**Calculated mean nearest-neighbour distance and density of crystals that contain magnesium**

Calculations with PET-MAD-S 1.6, performed in UPET, provide the mean nearest-neighbour distance and density of the 7 crystals that contain magnesium shown below. The chemical formula fixes the mean atomic mass, so this quantity requires no calculation.

\begin{tabular}{lrrrr}
\hline
crystal & structure & mean atomic mass (u) & mean nearest-neighbour distance (Å) & density (g/cm³) \\
\hline
Mg3Al4 & C2/m & 25.8 & 2.8933 & 2.334 \\
MgSiP2 & I-42d & 28.6 & 2.3297 & 2.263 \\
MgCdF4 & P4/mmm & 35.5 & 2.2020 & 5.114 \\
MgGeP2 & Pna2\_1 & 39.7 & 2.3765 & 2.961 \\
Mg5Zn5AgAu & Pm & 62.8 & 2.7591 & 5.823 \\
MgZn4Cd3Se8 & P3m1 & 78.4 & 2.5005 & 5.130 \\
MgPt & P2\_13 & 109.7 & 2.6594 & 11.371 \\
\hline
\end{tabular}

Among these crystals, MgPt shows the highest density (11.371 g/cm³), while MgSiP2 shows the lowest (2.263 g/cm³). As a rule, though with some exceptions, the mean atomic mass is higher for crystals whose density is higher. Compared with MgSiP2, Mg3Al4 has a higher density (2.334 g/cm³ versus 2.263 g/cm³) but a lower mean atomic mass (25.8 u versus 28.6 u), contrary to the general pattern. Because density is mean atomic mass divided by volume per atom, heavier atoms can be outweighed by a larger volume. This is the case for MgSiP2, whose atoms take up 20.97 Å³ each against 18.38 Å³ in Mg3Al4, making it the less dense crystal. The mean atomic mass of MgCdF4 is 35.5 u, that of MgZn4Cd3Se8 is 78.4 u, even though their density is nearly identical (5.114 g/cm³ and 5.130 g/cm³).